## Table of volume per atom and minimum direct gap for crystals of two elements

The table lists the volume per atom and minimum direct gap of 13 crystals of two elements, calculated with r2SCAN+rVV10 in VASP 6.6.1.

```
crystal  structure  volume per atom (Å³)  minimum direct gap (eV)
As2O3        Fd-3m                 16.06                    4.543
SiBr4        P-43m                 34.40                    3.970
SnBr4        P-43m                 35.45                    2.243
TiO2      fluorite                  9.18                    2.166
AuI       P4_2/ncm                 32.25                    2.037
GaN          P-6m2                 13.16                    2.009
HfS3        P2_1/m                 20.33                    1.498
GeSe2         Ibam                 29.10                    1.263
MoTe2          R3m                 25.92                    1.147
RuP2          Pnnm                 14.48                    1.132
BP             R3m                 16.37                    1.048
SnTe        Cmc2_1                 32.30                    0.935
Bi2Te3        Pnma                 35.19                    0.761
```

Of the crystals listed, SnBr4 has the largest volume per atom, 35.45 Å³, and TiO2 has the smallest, 9.18 Å³. The table shows no clear relation between minimum direct gap and volume per atom. The minimum direct gap hardly differs between AuI and GaN, 2.037 eV against 2.009 eV, whereas the volume per atom differs clearly, 32.25 Å³ against 13.16 Å³.